# How crystals of two elements compare in volume per atom and elastic constant C11

The volume per atom and elastic constant C11 shown for these 11 crystals of two elements are calculated values, obtained with PET-OMAD-S in UPET 0.3.1.

```
crystal  structure  volume per atom (Å³)  C11 (GPa)
Ga4C3         R-3m                 12.35     292.52
Ta2C     CdI2 type                 13.59     422.48
Ag2F     CdI2 type                 14.34     127.62
GaPt3       I4/mcm                 14.72     325.77
MgSe     rock salt                 20.20     124.71
Si3Ge          R3m                 20.60     153.61
OsTe2         Pa-3                 22.00     261.46
SiSe2     P4_12_12                 25.18      52.06
Y5Bi3     P6_3/mcm                 28.07     112.88
Ge5Sn7        P3m1                 29.58      72.36
KNa2      P6_3/mmc                 46.68       8.63
```

At the top stands KNa2, whose volume per atom of 46.68 Å³ is the largest in the table. At the other end lies Ga4C3, at 12.35 Å³. In most rows, volume per atom and elastic constant C11 pull in opposite directions: a larger volume per atom usually comes with a lower elastic constant C11. The rule does not hold for every pair. OsTe2 has a larger volume per atom than Ag2F (22.00 Å³ against 14.34 Å³), yet a higher elastic constant C11 (261.46 GPa against 127.62 GPa).